For 20 crystals that contain germanium, the minimum direct gaps given here were calculated with PBE, using Quantum ESPRESSO. The calculations start from structures that had been relaxed beforehand with rev-vdW-DF2. The mean atomic mass is included for comparison. It follows from the formula and was not calculated.

| crystal | minimum direct gap (eV) | mean atomic mass (u) |
|---|---|---|
| GeSb2S4 (R3m) | 0.207 | 63.5 |
| SiGeO4 (P-4m2) | 3.285 | 27.5 |
| TiGeO4 (P-4m2) | 2.023 | 30.7 |
| GeBiSbTe4 (R3m) | 0.364 | 130.5 |
| GeBi2Sb2I2 (R-3m) | 0.308 | 141.1 |
| GeF2 (Pnma) | 4.420 | 36.9 |
| Sc2Ge2Se5 (P-3m1) | 0.771 | 70.0 |
| GePbO2 (Cm) | 1.667 | 78.0 |
| GeSb2Se4 (R3m) | 0.343 | 90.3 |
| GeF2 (rutile) | 3.045 | 36.9 |
| GeBiSb3Te7 (P3m1) | 0.177 | 128.3 |
| GeBi2Te2Se2 (R3m) | 0.407 | 129.1 |
| Ge2Bi2Te5 (R3m) | 0.347 | 133.5 |
| GeBi2Te3Se (R3m) | 0.321 | 136.1 |
| ZrGeO4 (P-4m2) | 1.051 | 38.0 |
| GeBi2As2I2 (R-3m) | 0.183 | 127.7 |
| GeBi2Te4 (R3m) | 0.356 | 143.0 |
| GeBi2Te4 (R-3m) | 0.521 | 143.0 |
| GeSnO2 (Cm) | 2.103 | 55.8 |
| GeSnO2 (Cmc2_1) | 2.107 | 55.8 |

In general, the minimum direct gap tends to be smaller where the mean atomic mass is higher, though not in every case. For GeBi2Te4 (R-3m) (mean atomic mass 143.0 u, minimum direct gap 0.521 eV) and GeSb2S4 (mean atomic mass 63.5 u, minimum direct gap 0.207 eV), the tendency fails: the higher mean atomic mass belongs to GeBi2Te4 (R-3m), yet its minimum direct gap is larger.

The minimum direct gap is largest for GeF2 (Pnma) and smallest for GeBiSb3Te7, with values of 4.420 eV and 0.177 eV. The 9 crystals that contain bismuth have a mean minimum direct gap of 0.332 eV, and the others one of 1.911 eV.